For 15 crystals that contain mercury, the minimum direct gap, mean nearest-neighbour distance and density given below were calculated with r2SCAN using VASP. The formula alone fixes the mean atomic mass, so this column is not a calculated result.

```
crystal              minimum direct gap (eV)  mean atomic mass (u)  mean nearest-neighbour distance (Å)  density (g/cm³)
HgPbTeSe (P3m1)                          0.5                153.59                                 2.84            6.851
HgZnTe2 (R3m)                            0.2                130.29                                 2.72            6.766
ZnCdHgTe3 (Cm)                           0.7                126.86                                 2.71            6.395
Mg2Cd3Hg3Te8 (P222)                      0.9                125.53                                 2.81            5.961
Mg2Hg3Te4Se (Imm2)                       0.5                123.98                                 2.75            6.130
ZnHgTeSe (Pmm2)                          0.2                118.14                                 2.59            6.794
Na2HgI4 (P-42m)                          2.3                107.74                                 2.92            4.101
ZnCdHgSe3 (Imm2)                         0.5                102.55                                 2.57            6.317
Cd3HgSe2S2 (Cm)                          0.8                 94.99                                 2.59            5.772
Zn3CdHgSe5 (Imm2)                        0.9                 90.40                                 2.50            5.961
ZnHgS2 (Cm)                              0.9                 82.52                                 2.39            6.071
MgCdHgS3 (P3m1)                          1.1                 72.25                                 2.50            4.857
Mg3Zn2Hg3S8 (C2/m)                       1.9                 66.37                                 2.40            5.330
Mg3HgO4 (Cmmm)                           1.6                 42.19                                 2.14            6.525
Mg2HgC3N6 (C2/m)                         2.1                 30.77                                 1.49            4.311
```

Comparing any two crystals, the one with the higher mean atomic mass usually has the larger mean nearest-neighbour distance too. The tendency does not hold for HgZnTe2 and Na2HgI4. Although HgZnTe2 has the higher mean atomic mass, 130.29 u compared with 107.74 u, its mean nearest-neighbour distance of 2.72 Å is smaller than the 2.92 Å of Na2HgI4. Another exception is ZnCdHgTe3 compared with Mg2Hg3Te4Se. Although ZnCdHgTe3 has the higher mean atomic mass, 126.86 u against 123.98 u for Mg2Hg3Te4Se, it has a smaller mean nearest-neighbour distance: 2.71 Å against 2.75 Å. Among these crystals, Mg2HgC3N6 has the smallest mean nearest-neighbour distance, 1.49 Å, while that of Na2HgI4 is largest, 2.92 Å.